Computed ionisation energy, electron affinity and minimum direct gap of films with (110) faces

The table lists the ionisation energy, electron affinity and minimum direct gap of 13 films with (110) faces, which we calculate with PBE0@PBE in GPAW. The crystal structures stem from an earlier PBE relaxation.

| crystal | crystal structure | film | ionisation energy (eV) | electron affinity (eV) | minimum direct gap (eV) |
|---|---|---|---|---|---|
| AlB2P3(110) | Cmc2_1 | 15.5 Å | 5.7 | 3.48 | 2.80 |
| Pb6Te2SeS3(110) | P2/m | 11.5 Å | 5.4 | 3.72 | 1.69 |
| Na2HgO2(110) | I4/mmm | 4.9 Å | 6.5 | 2.12 | 4.38 |
| AlP(110) | zinc blende | 9.7 Å | 6.5 | 4.19 | 2.68 |
| SiO2(110) | I-42d | 8.9 Å | 10.0 | 3.70 | 6.30 |
| CdS(110) | zinc blende | 14.6 Å | 7.0 | 4.06 | 2.95 |
| MgO(110) | rock salt | 7.5 Å | 6.4 | 2.18 | 4.18 |
| GaP(110) | zinc blende | 7.8 Å | 6.2 | 3.54 | 3.23 |
| Na2LiGaAs2(110) | Cmce | 13.9 Å | 4.8 | 2.89 | 1.99 |
| AgGaS2(110) | I-42d | 10.2 Å | 7.2 | 3.78 | 3.44 |
| LiPS3(110) | C2/m | 16.9 Å | 7.5 | 3.68 | 3.91 |
| CdTe(110) | zinc blende | 7.0 Å | 6.1 | 3.30 | 2.83 |
| Pb2SeS(110) | P4/mmm | 6.1 Å | 5.2 | 2.51 | 2.67 |

Of all entries, SiO2(110) has the largest minimum direct gap, at 6.30 eV, and Pb6Te2SeS3(110) has the smallest, at 1.69 eV. Crystals with a larger minimum direct gap mostly have a higher ionisation energy as well. One exception involves MgO(110) and CdS(110). The minimum direct gap of MgO(110) is larger (4.18 eV against 2.95 eV), but its ionisation energy is lower (6.4 eV against 7.0 eV). Na2HgO2(110) and AgGaS2(110) likewise break the pattern. Na2HgO2(110) shows the larger minimum direct gap, 4.38 eV compared with 3.44 eV, but its ionisation energy is lower, at 6.5 eV compared with 7.2 eV for AgGaS2(110). The mean minimum direct gap reaches 4.95 eV among the 3 crystals that contain oxygen and 2.82 eV among the rest.